**Crystals that contain sulfur: band gaps**

The table below lists the band gaps of 7 crystals that contain sulfur, as calculated with r2SCAN-L in VASP 6.6.1. The crystal structures had been relaxed beforehand with r2SCAN+D3(BJ). Unlike the other quantities, the mean atomic mass is not calculated but derived from the chemical formula.

| crystal | mean atomic mass (u) | band gap (eV) |
|---|---|---|
| GeS2 (Pa-3) | 45.6 | 0.000 |
| GeS2 (P3_121) | 45.6 | 2.077 |
| TaMo3S8 (Imm2) | 60.4 | 0.000 |
| WMo3S8 (Imm2) | 60.7 | 0.979 |
| ReMo3S8 (Imm2) | 60.9 | 0.000 |
| Sn4TeS7 (P3m1) | 68.9 | 1.008 |
| W2TeS3 (C2/m) | 98.6 | 0.762 |

The table offers no clear connection between the band gap of a crystal and its mean atomic mass.